We calculated the maximum atomic spin moment and gap between filled and empty levels of 7 point defects in crystals that contain bromine with r2SCAN+rVV10, using VASP 6.6.1. The results are listed below. Structure relaxation was done separately, with PBE+D3(BJ), before these runs.

\begin{tabular}{lrrrr}
\hline
crystal & crystal structure & defect & max. spin moment of an atom (μB) & gap between filled and empty levels (eV) \\
\hline
BeBr2 & Ibam & Se-doped, cell of 30 atoms & 0.511 & 1.47 \\
BiBr3 & P-31m & 8.33\% Te & 0.487 & 0.97 \\
MoTe4Br & P-1 & Cl-doped, cell of 24 atoms & 0.397 & 0.49 \\
SbSBr & Pnma & Sb vacancy, cell of 23 atoms & 0.159 & 0.46 \\
Sb4S4I3Br & Pm & As-doped, cell of 24 atoms & 0.180 & 0.03 \\
InBrO & Pmmn & Cd-doped, cell of 24 atoms & 0.132 & 0.00 \\
Sn2I3Br & P3m1 & Sn vacancy (next to 6 I), cell of 23 atoms & 0.142 & 0.00 \\
\hline
\end{tabular}

The gap between filled and empty levels and the maximum atomic spin moment tend to rise together: a larger gap between filled and empty levels usually comes with a larger maximum atomic spin moment. The Sb vacancy in SbSBr and As-doped Sb4S4I3Br go against this tendency. The Sb vacancy in SbSBr has the larger gap between filled and empty levels (0.46 eV against 0.03 eV), yet its maximum atomic spin moment is smaller: 0.159 μB against 0.180 μB.